Volume per atom and formation energy in a set of crystals of space group Fd-3m

The table below gives the volume per atom and formation energy of 14 crystals of space group Fd-3m, calculated with PBEsol in VASP. The mean atomic mass is not a calculated result but follows directly from the chemical formula.

| crystal | volume per atom (Å³) | mean atomic mass (u) | formation energy (eV/atom) |
|---|---|---|---|
| Nb2CN | 10.8 | 52.96 | -0.960 |
| FeNi | 10.8 | 57.27 | 0.026 |
| AlH3 | 11.4 | 7.50 | -0.024 |
| Hf2CN | 11.8 | 95.75 | -1.566 |
| RbFe2O6 | 12.3 | 32.57 | -1.105 |
| Ta2Hg2O7 | 13.1 | 79.55 | -2.017 |
| Hf2Sb2O7 | 13.2 | 64.77 | -2.447 |
| Zr3N4 | 13.4 | 47.10 | -1.660 |
| Nd2Zr2O7 | 13.5 | 52.99 | -3.539 |
| CsAlO2 | 16.7 | 47.97 | -2.611 |
| Y2Mn2S7 | 19.3 | 46.56 | -1.202 |
| NaIn | 24.4 | 68.91 | -0.155 |
| CsAlS2 | 32.3 | 56.00 | -1.074 |
| CsAlSe2 | 38.2 | 79.46 | -0.820 |

Splitting the table, the 3 entries that contain caesium average 29.1 Å³ in volume per atom, compared with 14.0 Å³ for the others. There is no evident trend linking the volume per atom to the formation energy across these entries.